## Films with (100) faces: surface energy and work function

Calculations with PBEsol in the unnamed plane-wave code provide the surface energy and work function of the 11 films with (100) faces shown in the table below.

| crystal | crystal structure | film | surface energy (J/m²) | work function (eV) |
|---|---|---|---|---|
| RuB2(100) | Pmmn | 8.5 Å | 2.90 | 5.139 |
| NiCu5(100) | C2/m | 18.4 Å | 1.72 | 4.966 |
| Pt2SiGe(100) | Pmn2_1 | 7.3 Å | 1.53 | 4.873 |
| Cu2SnTe3(100) | Imm2 | 6.5 Å | 0.40 | 4.734 |
| CoIrSiGe(100) | P2_1 | 13.8 Å | 1.89 | 4.650 |
| Zn3Ru(100) | I4/mmm | 5.6 Å | 1.94 | 4.585 |
| NbAl3(100) | I4/mmm | 7.7 Å | 2.21 | 4.371 |
| Mg4NiO5(100) | C2/m | 12.8 Å | 3.13 | 4.159 |
| InSnBi(100) | I4mm | 7.2 Å | 0.37 | 3.859 |
| Nb8Au(100) | I4/mmm | 4.8 Å | 2.88 | 3.708 |
| BaAl4(100) | I4/mmm | 11.3 Å | 0.90 | 3.526 |

- At the extremes of the table are Mg4NiO5(100), whose surface energy of 3.13 J/m² is the highest surface energy listed, and InSnBi(100), whose surface energy of 0.37 J/m² is the lowest surface energy.
- The table offers no clear connection between the surface energy of a crystal and its work function.
- Although the surface energy of RuB2(100) (2.90 J/m²) is close to that of Nb8Au(100) (2.88 J/m²), their work function differs markedly: 5.139 eV against 3.708 eV.